## Table of band gaps for crystals that contain zinc

For 10 crystals that contain zinc, the table gives the band gaps as calculated with PBE+D4 in VASP 6.6.1. Structural relaxation was carried out beforehand with PBE. Unlike the other columns, the mean atomic mass follows directly from the formula.

```json
[
  {"crystal": "ZnO", "structure": "wurtzite", "mean atomic mass (u)": 41, "band gap (eV)": 0.73},
  {"crystal": "CaZnCd2O4", "structure": "Pm", "mean atomic mass (u)": 49, "band gap (eV)": 0.73},
  {"crystal": "Mg2ZnO3", "structure": "Immm", "mean atomic mass (u)": 27, "band gap (eV)": 2.66},
  {"crystal": "ZnCd4Te5", "structure": "Imm2", "mean atomic mass (u)": 115, "band gap (eV)": 0.62},
  {"crystal": "ZnCd2CuO4", "structure": "Pm", "mean atomic mass (u)": 52, "band gap (eV)": 0.00},
  {"crystal": "MgZnCd2O4", "structure": "Pm", "mean atomic mass (u)": 47, "band gap (eV)": 0.54},
  {"crystal": "ZnCuSeS", "structure": "P3m1", "mean atomic mass (u)": 60, "band gap (eV)": 0.00},
  {"crystal": "MgZn4CdO6", "structure": "P3m1", "mean atomic mass (u)": 41, "band gap (eV)": 0.41},
  {"crystal": "MgZn5O6", "structure": "P3m1", "mean atomic mass (u)": 37, "band gap (eV)": 0.97},
  {"crystal": "Zn6Al3GaO12", "structure": "Cm", "mean atomic mass (u)": 33, "band gap (eV)": 1.46}
]
```

In general, the mean atomic mass is lower for crystals whose band gap is larger. Against this tendency, CaZnCd2O4 has a larger band gap than MgZn4CdO6 (0.73 eV and 0.41 eV) and still a higher mean atomic mass (49 u and 41 u). ZnCd4Te5 and ZnCd2CuO4 also run counter to the trend, with band gap values of 0.62 eV and 0.00 eV but mean atomic mass values of 115 u and 52 u, respectively, i.e., a larger band gap but a higher mean atomic mass for ZnCd4Te5.